For 16 crystals of space group P4/mmm, the Fermi velocity and density of states near the Fermi level were calculated with WC, using FLEUR MaX-R8.1. The results are collected in the table that follows. The geometries were not optimised in these calculations but taken from an earlier relaxation with PBEsol.

<table>
<tr><th>crystal</th><th>mean Fermi velocity (×10⁵ m/s)</th><th>DOS within 0.2 eV of the Fermi level (states/eV per atom)</th></tr>
<tr><td>CoPd3</td><td>2.00</td><td>1.56</td></tr>
<tr><td>Mn2CoNi</td><td>2.46</td><td>0.90</td></tr>
<tr><td>TiCo2W</td><td>3.00</td><td>0.99</td></tr>
<tr><td>Y2GaAg</td><td>3.48</td><td>0.66</td></tr>
<tr><td>TiAl</td><td>3.74</td><td>0.89</td></tr>
<tr><td>CuAg2Rh</td><td>3.81</td><td>0.84</td></tr>
<tr><td>ZnRu2Si</td><td>3.89</td><td>0.88</td></tr>
<tr><td>NbAlCo2</td><td>3.96</td><td>0.71</td></tr>
<tr><td>TiAl3</td><td>4.03</td><td>0.77</td></tr>
<tr><td>NbAlRh2</td><td>5.67</td><td>0.54</td></tr>
<tr><td>Ga2Pt</td><td>6.98</td><td>0.51</td></tr>
<tr><td>ZrTiN2</td><td>7.53</td><td>0.40</td></tr>
<tr><td>ZrHfN2</td><td>10.13</td><td>0.31</td></tr>
<tr><td>Al3Ag</td><td>11.11</td><td>0.31</td></tr>
<tr><td>InAg2Sn</td><td>11.57</td><td>0.33</td></tr>
<tr><td>LiSb</td><td>13.21</td><td>0.29</td></tr>
</table>

The spread in density of states near the Fermi level is bounded by LiSb, at 0.29 states/eV per atom, and CoPd3, at 1.56 states/eV per atom. A higher density of states near the Fermi level usually goes along with a lower Fermi velocity, although the pattern is not strict. One departure from the rule concerns ZnRu2Si and Y2GaAg. Although ZnRu2Si has the higher density of states near the Fermi level (0.88 states/eV per atom, compared with 0.66 states/eV per atom), its Fermi velocity of 3.89 ×10⁵ m/s is higher than the 3.48 ×10⁵ m/s of Y2GaAg. The 4 crystals that contain cobalt have a mean density of states near the Fermi level of 1.04 states/eV per atom, the others one of 0.56 states/eV per atom.